### Table: maximum shift of a host atom, density of states near the Fermi level and defect formation energy of point defects in crystals that contain copper

The table below lists the maximum shift of a host atom, density of states near the Fermi level and defect formation energy of 9 point defects in crystals that contain copper, calculated with PBEsol in VASP.

\begin{tabular}{lrrrrr}
\hline
crystal & crystal structure & defect & max. shift of a host atom (Å) & DOS within 0.4 eV of the Fermi level (states/eV per atom) & defect formation energy (eV) \\
\hline
CuO & P4\_2/mmc & Li interstitial, cell of 33 atoms & 0.23 & 0.56 & -0.6 \\
NiCu3 & Cmmm & Cu-on-Ni antisite, cell of 32 atoms & 0.01 & 0.50 & 0.0 \\
Al7Cu & C2/m & Cu-on-Al antisite (site 2 of 4), cell of 24 atoms & 0.05 & 0.40 & 0.2 \\
ZrCuSiAs & P4/nmm & Cu-on-Si antisite, cell of 32 atoms & 0.06 & 0.25 & 1.0 \\
Mg3CdCu8 & P-4m2 & Cu vacancy (site 1 of 2), cell of 23 atoms & 0.04 & 0.37 & 1.1 \\
Cu & hcp & Cu vacancy, +2\% biaxial strain in the (0001) plane, cell of 35 atoms & 0.03 & 0.31 & 1.2 \\
AlCu3 & Pmmm & Al vacancy, cell of 31 atoms & 0.09 & 0.30 & 1.7 \\
GaCuS2 & P4/mmm & Cu-on-S antisite (next to 2 Cu and 4 Ga), cell of 32 atoms & 0.07 & 0.37 & 2.1 \\
CaCuP & P6\_3/mmc & Cu-on-P antisite, cell of 24 atoms & 0.10 & 0.24 & 3.2 \\
\hline
\end{tabular}

The Li interstitial in CuO has the highest density of states near the Fermi level in the table, at 0.56 states/eV per atom, whereas the lowest density of states near the Fermi level belongs to the Cu-on-P antisite in CaCuP, at 0.24 states/eV per atom. On the whole, the density of states near the Fermi level is lower where the defect formation energy is higher. Compare the Cu-on-S antisite in GaCuS2 with the Cu-on-Si antisite in ZrCuSiAs: the Cu-on-S antisite in GaCuS2 has the higher defect formation energy (2.1 eV against 1.0 eV) but the higher density of states near the Fermi level (0.37 states/eV per atom against 0.25 states/eV per atom).

Each defect is neutral, and its energy is calculated with the pure elements as the source or sink of atoms.